This table summarises the formation energy and lattice parameter c of 9 crystals of space group Cmmm that contain boron. Each value comes from a SevenNet-l3i5 calculation run in SevenNet. Calculations of this kind do not show whether all of these crystals can be made, and some of them exist only on paper.

```
crystal,formation energy (eV/atom),c (Å)
LuGaB4,-0.3368,3.5874
URuB4,-0.5386,3.5319
LuAlB4,-0.5077,3.5114
CoWMoB2,-0.4054,3.3017
RuWMoB2,-0.3130,3.2554
MnWMoB2,-0.4513,3.1676
AlFe2B2,-0.4422,2.9002
Sc2InBN4,-0.4819,2.8830
Mn2AlB2,-0.5112,2.8351
```

In this table, the lattice parameter c and the formation energy show no clear relationship. The 3 crystals that contain molybdenum have a mean formation energy of -0.3899 eV/atom, compared with -0.4697 eV/atom for the rest. The formation energy ranges from -0.5386 eV/atom for URuB4 to -0.3130 eV/atom for RuWMoB2.